**Data for crystals of three elements: mean nearest-neighbour distance and density**

For 18 crystals of three elements, the mean nearest-neighbour distance and density were calculated with LDA+U, using SIESTA. The values are given in the table below. The mean atomic mass is determined by the formula alone and does not come from the calculations.

```
crystal         structure  mean nearest-neighbour distance (Å)  mean atomic mass (u)  density (g/cm³)
TiSiO4             P6_3mc                               1.6502                 23.32              1.9
TiGeO4             P6_3mc                               1.7474                 30.75              2.2
TiGeO4              P-3m1                               1.7533                 30.75              2.3
TiSiO4                 P2                               1.6686                 23.32              2.4
SnSiO4             P6_3mc                               1.6612                 35.13              2.6
Rb3CrH6            I4/mmm                               2.0336                 31.44              3.3
TiSiO4               Cmmm                               1.8146                 23.32              4.3
HfTiO4             P2_1/m                               1.8847                 48.39              4.4
TaNbO5               I4mm                               1.8902                 50.55              4.6
ZrTi3O8              Immm                               1.9607                 30.23              4.6
YVO4               I4_1/a                               1.8249                 33.97              5.0
Sr3TiO5            I4/mcm                               2.1246                 43.41              5.1
Sr2TiO4            I4/mmm                               2.0854                 41.01              5.2
RbCdF3   cubic perovskite                               2.3507                 50.97              5.2
MgSnO3                R-3                               2.0433                 38.20              5.6
SnSiO4               Cmmm                               1.8298                 35.13              5.9
BaCu2O2          I4_1/amd                               1.9746                 59.28              6.3
Sn2CO2              I-4m2                               2.0463                 56.29              6.6
```

As a rule, the crystals with the higher density are also those with the larger mean nearest-neighbour distance. An exception is found in YVO4 and Rb3CrH6: YVO4 has the higher density of the two (5.0 g/cm³ against 3.3 g/cm³), yet its mean nearest-neighbour distance is smaller than that of Rb3CrH6 (1.8249 Å against 2.0336 Å). Averaged over the 9 crystals that contain titanium, the density is 3.6 g/cm³, and averaged over the others, 5.0 g/cm³.